For 12 crystals that contain niobium, I ran PET-MAD-S 1.6 calculations in UPET 0.3.1 and collected the mean nearest-neighbour distance and formation energy in the table below. The mean atomic mass follows from the formula alone and was not computed. Whether every one of these crystals can actually be made is not something these calculations tell you. Some are known only on paper.

\begin{tabular}{lrrr}
\hline
crystal & mean nearest-neighbour distance (Å) & formation energy (eV/atom) & mean atomic mass (u) \\
\hline
Ta5Nb (Pmmm) & 2.760 & 0.16 & 166 \\
TiNbAl6 (C2/m) & 2.704 & -0.46 & 38 \\
TaNbMo2As4 (Pm) & 2.547 & -0.46 & 96 \\
Nb2SiN (Amm2) & 2.316 & -0.61 & 57 \\
NbSe (NiAs type) & 2.648 & -0.68 & 86 \\
Ta3NbC4 (Pm-3m) & 2.233 & -0.72 & 85 \\
Ta3NbAs3P (C2) & 2.573 & -0.75 & 111 \\
Hf2TaNbC4 (Imma) & 2.262 & -0.93 & 85 \\
Ta5NbN6 (P-62m) & 2.083 & -1.31 & 90 \\
TiTaNbN3 (Pmm2) & 2.192 & -1.54 & 61 \\
Hf3NbN4 (C2/m) & 2.231 & -1.75 & 86 \\
Zr2Ti2NbN5 (C2/m) & 2.146 & -1.79 & 44 \\
\hline
\end{tabular}

There is a tendency for the formation energy to be higher where the mean nearest-neighbour distance is larger. NbSe and TaNbMo2As4 go against this: the mean nearest-neighbour distance of NbSe is larger (2.648 Å against 2.547 Å), yet its formation energy is lower (-0.68 eV/atom against -0.46 eV/atom).